The following table gives calculated minimum direct gaps for 11 crystals of three elements. The calculations used HSE06@PBE and were carried out in GPAW. The structures used here were first relaxed with PBE+D3(BJ). The tabulated values were then calculated on those fixed structures. Unlike the other columns, the mean atomic mass needs no calculation, since the formula alone determines it.

| crystal | structure | minimum direct gap (eV) | mean atomic mass (u) |
|---|---|---|---|
| AsH4F | Cmc2_1 | 5.9 | 16.3 |
| SiGeN2 | R3m | 3.0 | 32.2 |
| BaPbF4 | P4/nmm | 5.3 | 70.1 |
| Bi2SeO5 | Aem2 | 4.0 | 72.1 |
| HfBr2F2 | Cmmm | 4.1 | 75.3 |
| Hf3PtS8 | P2/m | 1.9 | 82.3 |
| ZrPtSe4 | P2/c | 0.9 | 100.4 |
| W4Se5S3 | Cm | 1.7 | 102.2 |
| TaBiBr8 | P2/m | 1.5 | 102.9 |
| ZrZnI6 | R3 | 2.5 | 114.8 |
| BiSbCl | Cm | 0.6 | 122.1 |

The largest minimum direct gap in the table belongs to AsH4F, and the smallest minimum direct gap belongs to BiSbCl. Sorting by mean atomic mass and by minimum direct gap gives broadly opposite orders, since crystals with a higher mean atomic mass tend to have a smaller minimum direct gap.

ZrZnI6 and ZrPtSe4 go against this tendency. The mean atomic mass of ZrZnI6 (114.8 u) is higher than that of ZrPtSe4 (100.4 u), yet its minimum direct gap (2.5 eV) is larger than the minimum direct gap of ZrPtSe4 (0.9 eV). For the 3 crystals that contain fluorine, the mean minimum direct gap comes to 5.1 eV. For all others it comes to 2.0 eV.